Crystals that contain zinc, calculated volume per atom, formation energy and density

UPET calculations with PET-MAD-S 1.6 gave the volume per atom, formation energy and density of the 15 crystals that contain zinc set out in the table. Mean atomic masses are worked out from the formulae alone and are not part of the computed results.

| crystal | structure | volume per atom (Å³) | formation energy (eV/atom) | mean atomic mass (u) | density (g/cm³) |
|---|---|---|---|---|---|
| Zn4Se3S | P3m1 | 22.0 | -0.8962 | 66.31 | 5.013 |
| Zn3Sn2PbAs5P | I2_12_12_1 | 25.3 | -0.2116 | 87.20 | 5.725 |
| Rb2MgZnH6 | Fm-3m | 12.9 | -0.1870 | 26.67 | 3.438 |
| ZnHg4Te5 | I-4m2 | 34.0 | -0.2825 | 150.57 | 7.350 |
| Zn2SeS | Cm | 21.2 | -0.9372 | 60.45 | 4.743 |
| CaZn5 | F-43m | 17.0 | -0.1427 | 61.16 | 5.968 |
| Y2ZnCu | Heusler | 21.7 | -0.3289 | 76.68 | 5.880 |
| ZnHgF4 | Cmmm | 14.0 | -2.0643 | 56.99 | 6.742 |
| Zn4PTe2Br | Pmm2 | 26.4 | -0.5641 | 78.45 | 4.933 |
| ZnAg2SnS4 | I-4 | 23.0 | -0.5249 | 66.01 | 4.761 |
| ZnHg3Se2S2 | P3m1 | 26.1 | -0.3730 | 111.15 | 7.059 |
| Zn3Te2S | C222 | 25.3 | -0.6898 | 80.57 | 5.290 |
| TaZn2BAs4 | I-4 | 20.7 | -0.0256 | 77.78 | 6.252 |
| MgZn2AsP | P3m1 | 18.2 | -0.4454 | 52.19 | 4.759 |
| Zn3CdTe4 | P-4m2 | 30.1 | -0.5843 | 102.37 | 5.651 |

By and large, the mean atomic mass rises with the volume per atom. Crystals whose volume per atom is larger tend to have a mean atomic mass that is higher. Compare ZnAg2SnS4 and TaZn2BAs4. Although ZnAg2SnS4 has the larger volume per atom (23.0 Å³, with 20.7 Å³ for TaZn2BAs4), its mean atomic mass is lower, at 66.01 u against 77.78 u. Volume per atom runs from 12.9 Å³ for Rb2MgZnH6 up to 34.0 Å³ for ZnHg4Te5.